Calculated work function and surface energy for films with (001) faces

This table holds work function and surface energy for 11 films with (001) faces. The values come from PBEsol calculations run in GPAW.

```
crystal,crystal structure,film,work function (eV),surface energy (J/m²)
Co4Ni(001),C2/m,10.5 Å,4.7,3.123
CoGe(001),P2_13,4.6 Å,4.6,1.556
CoCu(001),Pmmn,10.0 Å,4.4,2.105
AuSn2(001),I4/mmm,19.4 Å,4.4,0.357
InBi(001),P4/nmm,19.5 Å,4.3,0.277
HfC(001),rock salt,13.8 Å,4.2,1.943
Ta2NbC3(001),Immm,9.4 Å,4.1,3.677
ZrSi(001),Cmcm,13.1 Å,3.6,2.027
ScSe(001),rock salt,8.1 Å,3.0,0.485
NaSi2(001),P4_132,8.0 Å,3.0,0.564
NbO2(001),C2/m,18.9 Å,2.7,1.022
```

In this table, the surface energy and the work function are not related in any clear way.